Table of computed elastic constant C13, transverse speed of sound and formation energy for crystals of three elements

For 9 crystals of three elements, the elastic constant C13, transverse speed of sound and formation energy given here were obtained from calculations with PET-MAD-S 1.6, performed in UPET 0.3.1. Of the quantities listed, the mean atomic mass alone is taken from the formula and not from the calculations.

\begin{tabular}{lrrrr}
\hline
crystal & C13 (GPa) & transverse speed of sound (km/s) & mean atomic mass (u) & formation energy (eV/atom) \\
\hline
Cu2RuMo (P4/mmm) & 147 & 1.98 & 81.03 & 0.341 \\
LaAg3B2 (P6/mmm) & 91 & 2.21 & 80.69 & 0.401 \\
VSiGe (I4mm) & 88 & 4.50 & 50.55 & -0.183 \\
Al5GaAs6 (P31m) & 30 & 3.17 & 54.51 & -0.576 \\
Al2PN (P-4m2) & 112 & 4.93 & 24.74 & -0.922 \\
Hf4TiN5 (I4/mmm) & 97 & 3.28 & 83.19 & -1.916 \\
NbVN2 (P-6) & 136 & 5.21 & 42.97 & -1.212 \\
Ru3SiGe4 (P3m1) & 90 & 2.24 & 77.73 & 0.074 \\
GeSn2C (R3m) & 43 & 2.42 & 80.52 & 0.629 \\
\hline
\end{tabular}

The table shows a tendency for the formation energy to decrease as the transverse speed of sound increases, such that crystals with a higher transverse speed of sound mostly have a lower formation energy. Al2PN and Hf4TiN5 do not follow the tendency. The transverse speed of sound is 4.93 km/s for Al2PN and 3.28 km/s for Hf4TiN5, so higher for Al2PN, while the formation energy of Al2PN (-0.922 eV/atom) is higher than that of Hf4TiN5 (-1.916 eV/atom). Among the crystals in the table, 3 contain nitrogen. Their mean transverse speed of sound is 4.47 km/s, compared with 2.75 km/s for the remainder. The transverse speed of sound ranges from 1.98 km/s for Cu2RuMo to 5.21 km/s for NbVN2.